Here are the calculated distance to the site's neighbours and change in volume per atom of 9 point defects in crystals that contain magnesium. Method: rev-vdW-DF2, run in VASP.

```
crystal    crystal structure                                                              defect  mean distance to neighbours (Å)  change in volume (%)
MgSnO3                   R3m  Al-doped, +2% biaxial strain in the (0001) plane, cell of 35 atoms                            2.044                 -2.20
MgSnO2                    Pm                                          In-doped, cell of 24 atoms                            2.364                 -1.94
MgPb3O4                 P4mm                                          Tl-doped, cell of 32 atoms                            2.442                 -1.51
MgPb2O3                 P4mm                                                            16.7% As                            2.888                 -1.05
MgIn2Se4                R-3m                                          Ga-doped, cell of 28 atoms                            2.710                  0.49
Mg2CdSnO4                 Pm                                          Cu-doped, cell of 32 atoms                            2.254                  0.60
Mg2Al2Se5              P-3m1                                          In-doped, cell of 36 atoms                            2.613                  1.38
MgZnCl4                P-4m2                                                            12.5% Se                            2.412                  2.52
Mg2H2O3                P-3m1                                           F-doped, cell of 28 atoms                            2.278                 24.66
```

There is no clear trend between change in volume per atom and distance to the site's neighbours among these crystals. Crystals that contain tin (3 of them) average 2.221 Å in distance to the site's neighbours, the rest 2.557 Å. In distance to the site's neighbours, Al-doped MgSnO3 sits at the bottom with 2.044 Å. MgPb2O3 with 16.7% As sits at the top with 2.888 Å.